### Crystals of two elements: band gaps

We calculated the band gaps of 11 crystals of two elements with B3PW91, using VASP. The table collects the results. Before these calculations, the structures had been relaxed with r2SCAN. Mean atomic mass is given for reference. It is determined by the formula, not computed.

| crystal | structure | band gap (eV) | mean atomic mass (u) |
|---|---|---|---|
| InN | wurtzite | 0.931 | 64 |
| ZnS | P6_3mc | 3.719 | 49 |
| TiO2 | Pbca | 4.057 | 27 |
| CaCl2 | fluorite | 6.694 | 37 |
| CaCl2 | rutile | 7.261 | 37 |
| CaCl2 | Pnnm | 7.388 | 37 |
| CaCl2 | Pbcn | 7.495 | 37 |
| CaF2 | rutile | 9.304 | 26 |
| CaF2 | Pnnm | 9.306 | 26 |
| CaF2 | fluorite | 9.719 | 26 |
| CaF2 | Pnma | 10.206 | 26 |

The band gap ranges from 0.931 eV for InN up to 10.206 eV for CaF2 (Pnma). Crystals with a higher mean atomic mass mostly have a smaller band gap. TiO2 and CaCl2 (Pnnm) are one counterexample. The mean atomic mass of CaCl2 (Pnnm) (37 u) is higher than that of TiO2 (27 u), but the band gap of CaCl2 (Pnnm) (7.388 eV) is larger than that of TiO2 (4.057 eV).